### Calculated minimum optical phonon frequency, formation energy and shear modulus of crystals of space group C2/m that contain platinum

Below are the minimum optical phonon frequency, formation energy and shear modulus of 20 crystals of space group C2/m that contain platinum. They come from MACE-MPA-0 calculations in MACE 0.3.16.

| crystal | min. optical phonon at Γ (cm⁻¹) | formation energy (eV/atom) | shear modulus (GPa) |
|---|---|---|---|
| Co3Ni8Pt | 98.0 | 0.00 | 107 |
| Mn3Ni8Pt | 102.2 | -0.16 | 102 |
| Co2NiPt | 108.6 | -0.03 | 102 |
| Fe3Ni8Pt | 102.4 | -0.11 | 101 |
| VCrPt4 | 70.9 | -0.38 | 99 |
| CoNi2Pt | 108.0 | -0.03 | 99 |
| Ni8PtRu3 | 82.2 | 0.14 | 96 |
| Ni6Pt | 100.2 | -0.01 | 90 |
| Ni4Pt | 113.1 | -0.03 | 88 |
| CoPt | 77.0 | -0.07 | 86 |
| Fe2Ni3Pt3 | 58.6 | -0.10 | 74 |
| NiCu2Pt | 96.4 | -0.09 | 67 |
| Pd2Pt3 | 92.1 | -0.03 | 57 |
| Zr4ZnPt | 33.9 | -0.46 | 51 |
| Sr3Pt2O7 | -115.6 | -1.78 | 49 |
| Co2NiPtSi8 | 62.8 | -0.45 | 47 |
| Pt4SiGe | -28.4 | -0.39 | 34 |
| TiPt2SnS8 | -76.2 | -0.54 | 20 |
| Pt3Te2Se4 | 75.1 | -0.40 | 17 |
| HfPtSn2Se8 | -29.9 | -0.57 | 13 |

- In most cases, a higher shear modulus goes with a higher minimum optical phonon frequency.
- Co3Ni8Pt and Ni4Pt go against this trend. The shear modulus of Co3Ni8Pt is higher (107 GPa against 88 GPa). Yet its minimum optical phonon frequency is lower: 98.0 cm⁻¹ against 113.1 cm⁻¹.
- The highest shear modulus in the table belongs to Co3Ni8Pt (107 GPa). The lowest shear modulus belongs to HfPtSn2Se8 (13 GPa).

The table lists phonon frequencies. A negative value stands for an imaginary frequency. Such a mode shows that the structure is unstable in this form. The results do not establish that all these crystals can be prepared. A number of them are known only in theory.